Table of change in volume per atom, substitution energy and density of states near the Fermi level for point defects in crystals that contain phosphorus

We calculated the change in volume per atom, substitution energy and density of states near the Fermi level of 7 point defects in crystals that contain phosphorus with r2SCAN. The calculations were run in the unnamed plane-wave code, and the results are collected in the table below.

| crystal | crystal structure | defect | change in volume (%) | substitution energy (eV) | DOS within 0.4 eV of the Fermi level (states/eV per atom) |
|---|---|---|---|---|---|
| Al2Ga4PN5 | P3m1 | Zn-doped, cell of 48 atoms | 0.14 | 2.064 | 0.035 |
| In2SbP | R3m | Sn-doped, cell of 28 atoms | -0.19 | 0.927 | 0.144 |
| MoP | WC type | Mg-doped, cell of 36 atoms | 1.11 | 1.594 | 0.377 |
| Sr4Sn2BiSbP4 | I4mm | Ca-doped, cell of 24 atoms | -1.24 | 0.182 | 0.259 |
| In3Sb2P | P3m1 | S-doped, cell of 24 atoms | -1.31 | -0.337 | 0.120 |
| TaWMoP3 | P3m1 | As-doped, cell of 24 atoms | 0.92 | 0.962 | 0.397 |
| Ba3Zn2Au2P4 | P-3m1 | Al-doped, cell of 44 atoms | 0.12 | -0.005 | 0.217 |

- The substitution energy ranges from -0.337 eV for S-doped In3Sb2P to 2.064 eV for Zn-doped Al2Ga4PN5.
- The substitution energy and the change in volume per atom tend to go together here. Where the substitution energy is higher, the change in volume per atom is mostly larger as well.
- One exception is Zn-doped Al2Ga4PN5. Its substitution energy is higher than that of Mg-doped MoP (2.064 eV against 1.594 eV), yet its change in volume per atom is smaller (0.14 % against 1.11 %).
- The 3 crystals that contain antimony have a mean substitution energy of 0.257 eV. For the others the mean is 1.154 eV.

The defects are treated as neutral, and the pure elements serve as the source and sink of the exchanged atoms.